### Density and volume per atom across crystals of space group Cmmm

The table below lists the density and volume per atom of 18 crystals of space group Cmmm, calculated with PBE in VASP. The mean atomic mass depends only on the formula, so it is not a result of the calculations.

```
crystal     density (g/cm³)  mean atomic mass (u)  volume per atom (Å³)
LiNiF4                  3.7                 23.60                  10.7
Cs4HI2F                 3.8                100.68                  43.9
LiInO2                  4.7                 38.44                  13.7
VCrO4                   4.7                 27.82                   9.8
VSi                     5.0                 39.51                  13.0
TiGeSe4                 5.1                 72.73                  23.8
Co3RuSi8                5.2                 41.88                  13.4
YAl2GaN4                5.3                 33.58                  10.5
MoSiO4                  5.4                 31.34                   9.6
VInO4                   5.5                 38.29                  11.7
W2SO9                   5.6                 45.31                  13.4
BaSb2                   5.6                126.95                  37.4
TaBiS4                  5.7                 86.36                  25.0
Ti4ZnCd                 5.9                 61.54                  17.3
Ba3Zr2SnO9              6.3                 57.14                  15.0
HfTiO4                  6.9                 48.39                  11.7
TiTa2Co9               11.0                 78.35                  11.8
Ta5WC6                 14.5                 96.72                  11.1
```

Sorting the table by mean atomic mass shows the volume per atom mostly increasing along with it. Compare Ta5WC6 and LiInO2. The mean atomic mass of Ta5WC6 (96.72 u) is higher than that of LiInO2 (38.44 u), but the volume per atom of Ta5WC6 (11.1 Å³) is smaller than that of LiInO2 (13.7 Å³). The largest volume per atom in the table, 43.9 Å³, is found for Cs4HI2F. At the other end, MoSiO4 has the smallest volume per atom, 9.6 Å³.